### Crystals of four elements and their mean nearest-neighbour distance, formation energy and density of states near the Fermi level

Calculations with PW91, carried out in SIESTA, yielded the mean nearest-neighbour distance, formation energy and density of states near the Fermi level of the 10 crystals of four elements shown in the table. The mean atomic mass follows from the composition and is therefore not a calculated result.

```
crystal	mean nearest-neighbour distance (Å)	mean atomic mass (u)	formation energy (eV/atom)	DOS within 0.2 eV of the Fermi level (states/eV per atom)
LaHfCoAu (Amm2)	2.6381	143.33	-0.27	0.9
ZrHfCuP (P2_1/m)	2.5347	91.06	-0.81	0.7
Ni4CuAuSn2 (R-3m)	2.5820	91.59	-0.06	0.6
NiCuPdSn (F-43m)	2.6843	86.84	-0.18	0.5
Ni2Ru2Si3Ge (Pm)	2.3857	59.55	-0.42	0.4
TiAlBi2O6 (R3)	2.0397	58.88	-2.10	0.4
Ni2Ir2Si3Ge (Pm)	2.3756	82.34	-0.49	0.3
V2W2CN3 (Pmm2)	2.1312	65.45	-0.69	0.3
NiPt3Si3Ge (Pm)	2.4089	100.10	-0.52	0.3
RbLaCuO3 (Imm2)	2.1420	55.99	-1.90	0.2
```

A larger mean nearest-neighbour distance is in general accompanied by a higher formation energy. An exception is formed by ZrHfCuP and Ni2Ir2Si3Ge: ZrHfCuP has the larger mean nearest-neighbour distance (2.5347 Å against 2.3756 Å), yet its formation energy is lower (-0.81 eV/atom against -0.49 eV/atom).

The formation energy ranges from -2.10 eV/atom for TiAlBi2O6 to -0.06 eV/atom for Ni4CuAuSn2. V2W2CN3 and RbLaCuO3 are nearly alike in mean nearest-neighbour distance (2.1312 Å and 2.1420 Å) yet differ clearly in formation energy (-0.69 eV/atom and -1.90 eV/atom).